The table lists the formation energy, band gap and density of 7 crystals of three elements, calculated with r2SCAN in VASP.

| crystal | structure | formation energy (eV/atom) | band gap (eV) | density (g/cm³) |
|---|---|---|---|---|
| K2TaI6 | Fm-3m | -1.15 | 0.000 | 4.6 |
| Ag5Br4F | I4/mmm | -0.61 | 0.612 | 6.2 |
| Hg5SeS4 | I-4m2 | -0.20 | 0.000 | 7.5 |
| CdNi3N | Pm-3m | -0.12 | 0.000 | 9.0 |
| BiOF | Pbcm | -1.97 | 3.632 | 9.2 |
| Cu3Sn2Bi3 | P4mm | 0.31 | 0.000 | 9.6 |
| Hf5TiN6 | C2/m | -1.98 | 0.000 | 12.6 |

Sorting the crystals by density does not produce any clear ordering in formation energy.